This table contains calculated formation energy, mean nearest-neighbour distance and density for 13 crystals of space group C2. Method: PBEsol. Program: the unnamed code. The mean atomic mass derives from the composition alone and was not part of the calculations.

| crystal | mean atomic mass (u) | formation energy (eV/atom) | mean nearest-neighbour distance (Å) | density (g/cm³) |
|---|---|---|---|---|
| V2AlGaSe8 | 69.2 | −0.4541 | 2.300 | 4.568 |
| In2Cu2Se3S | 78.2 | −0.4333 | 2.372 | 5.601 |
| Nb4P4SeS3 | 55.9 | −0.9163 | 2.461 | 5.757 |
| Au5Sn | 183.9 | −0.0628 | 2.889 | 17.079 |
| Cd2SiGeAs2P2 | 67.2 | −0.1111 | 2.370 | 4.883 |
| Ga4Cu2P2Se3S | 61.4 | −0.4568 | 2.327 | 4.986 |
| FePdSnPb3 | 150.4 | 0.0154 | 2.870 | 11.558 |
| Ga3In2As2N3 | 63.1 | −0.1651 | 2.102 | 6.218 |
| Rb2Ag2SiGeO6 | 48.6 | −1.5501 | 1.939 | 4.920 |
| TiNiSi2Ge2 | 51.3 | −0.1940 | 2.522 | 6.036 |
| ScPSe2S2 | 49.7 | −0.7698 | 2.176 | 3.453 |
| W2MoSiGe5 | 95.0 | −0.0860 | 2.607 | 10.785 |
| Cd2Ge2Sb3P | 95.8 | 0.0378 | 2.515 | 5.584 |

- Rb2Ag2SiGeO6 has the smallest mean nearest-neighbour distance in the table, at 1.939 Å. The largest mean nearest-neighbour distance, 2.889 Å, is found for Au5Sn.
- Crystals with a larger mean nearest-neighbour distance tend to have a higher density.
- An exception is Cd2SiGeAs2P2: its mean nearest-neighbour distance is larger than that of Ga3In2As2N3 (2.370 Å against 2.102 Å), but its density is lower (4.883 g/cm³ against 6.218 g/cm³).
- Although Au5Sn and FePdSnPb3 are close in mean nearest-neighbour distance, at 2.889 Å and 2.870 Å, they differ clearly in density, at 17.079 g/cm³ and 11.558 g/cm³.